Volume per atom and density across crystals that contain gold

Below, 9 crystals that contain gold are compared by their volume per atom and density. Every entry is a calculated result, obtained with PET-OMat-S in UPET 0.3.1.

| crystal | structure | volume per atom (Å³) | density (g/cm³) |
|---|---|---|---|
| AlAgAu5Sn | R3m | 18.6 | 13.81 |
| Ga2Au4Sn4BiSb | P-42m | 25.3 | 9.49 |
| AgAu2Sn | Pmm2 | 19.6 | 13.13 |
| Na12CuAgAu2O8 | Amm2 | 18.3 | 3.66 |
| In6Ni4CuAu | Immm | 18.7 | 8.77 |
| AuPd | P-3m1 | 16.7 | 15.07 |
| InAu | NiAs type | 23.6 | 10.99 |
| AlAuSeS | R3m | 19.0 | 7.34 |
| AlAu2PbO4 | P-6m2 | 14.2 | 10.12 |

The density ranges from 3.66 g/cm³ for Na12CuAgAu2O8 to 15.07 g/cm³ for AuPd. The density and the volume per atom appear to vary independently of each other within this set. A crystal's density is set by the mean mass of its atoms and the volume each atom occupies. It is the mass divided by the volume. With u and Å³ as units, multiplication by 1.6605 yields g/cm³.